The table lists surface energy and mean nearest-neighbour distance for 10 films with (010) faces that contain carbon. All values were obtained from PET-MAD-S 1.6 calculations in UPET 0.3.1.

```
crystal         crystal structure   film  surface energy (J/m²)  mean nearest-neighbour distance (Å)
LiBC5(010)                   Amm2  7.6 Å                  3.573                                1.479
Ta2NbCN2(010)                Amm2  9.2 Å                  3.166                                2.052
Si2Ge2SnC(010)                 Cm  5.5 Å                  1.006                                2.069
Si3Ge5C2(010)                  Cm  5.5 Å                  1.048                                2.072
Hf2TiNbC4(010)               C2/m  6.4 Å                  3.635                                2.085
TaWC2(010)                   C2/m  6.2 Å                  2.843                                2.100
TiNb2CN2(010)                Imm2  6.5 Å                  1.382                                2.121
Ti2TaC3(010)                 Immm  6.6 Å                  1.926                                2.135
Zr3CN2(010)                  Immm  9.3 Å                  1.566                                2.231
Nb2CS(010)                   Imm2  4.8 Å                  2.382                                2.246
```

Across these crystals, surface energy does not follow mean nearest-neighbour distance in any evident way.